## Calculated band gap and effective electron mass of crystals that contain mercury

Calculations with GLLB-SC in GPAW provided the band gap and effective electron mass of 8 crystals that contain mercury, which are presented in the following table. The calculations were performed on structures that had been relaxed with PBEsol beforehand. The column for mean atomic mass is derived from the chemical formulae rather than from the calculations.

```
crystal    structure  band gap (eV)  electron mass (mₑ)  mean atomic mass (u)
Cd2HgF6         C2/m          4.799                 0.5                    60
BeHgS2           R3m          1.917                 0.2                    68
HgP2        P4_32_12          2.020                 0.2                    88
Mg3HgF8         Pmmm          5.432                 1.0                    35
MgCdHgTe3       P3m1          0.901                 0.1                   120
Mg5HgSe5S         Cm          3.019                 0.2                    62
Mg2HgS3         P3m1          2.377                 0.2                    58
K4HgP2          R-3m          3.106                 0.4                    60
```

Of all entries, Mg3HgF8 has the largest effective electron mass and MgCdHgTe3 the smallest effective electron mass, at 1.0 mₑ and 0.1 mₑ respectively. In the majority of cases, the crystals of larger effective electron mass are also those of larger band gap.